Crystals of space group P3m1: density, mean nearest-neighbour distance and minimum direct gap

Below are the density, mean nearest-neighbour distance and minimum direct gap of 12 crystals of space group P3m1. They come from vdW-DF-cx calculations in VASP 6.6.1. The mean atomic mass follows directly from the composition. It is not computed.

```
crystal     density (g/cm³)  mean nearest-neighbour distance (Å)  minimum direct gap (eV)  mean atomic mass (u)
GaAlN2                4.717                                1.912                      2.8                 31.18
ScGaN2                4.607                                1.988                      2.3                 35.67
ZnPbS2                5.454                                2.452                      1.5                 84.17
ZnPbSe2               6.104                                2.571                      1.3                107.63
Mo2SeS3               5.595                                2.424                      1.3                 61.18
ZnPbTe2               6.138                                2.755                      1.2                131.94
SnSeS                 5.265                                2.643                      1.2                 76.58
ZrSeS                 4.800                                2.599                      1.2                 67.42
AlGaInP3              3.816                                2.392                      1.1                 50.74
AlGa2InTe4            5.230                                2.636                      0.6                 98.96
Ga4TeSe2S             4.953                                2.461                      0.5                 74.56
AlGaTlP3              4.840                                2.400                      0.5                 65.67
```

Crystals with a higher mean atomic mass tend to have a larger mean nearest-neighbour distance. ZnPbS2 and ZrSeS go against this trend. The mean atomic mass of ZnPbS2 is higher (84.17 u against 67.42 u). Yet its mean nearest-neighbour distance is smaller: 2.452 Å against 2.599 Å. Another exception involves ZnPbSe2 and SnSeS. ZnPbSe2 has the higher mean atomic mass, with 107.63 u compared with 76.58 u for SnSeS. Even so, its mean nearest-neighbour distance of 2.571 Å is smaller than the 2.643 Å of SnSeS. Along ZnPbS2 2.452 Å, ZnPbSe2 2.571 Å, ZnPbTe2 2.755 Å, the mean nearest-neighbour distance goes up at each step. The series differs in one element, which moves down its group. The mean nearest-neighbour distance ranges from 1.912 Å for GaAlN2 to 2.755 Å for ZnPbTe2.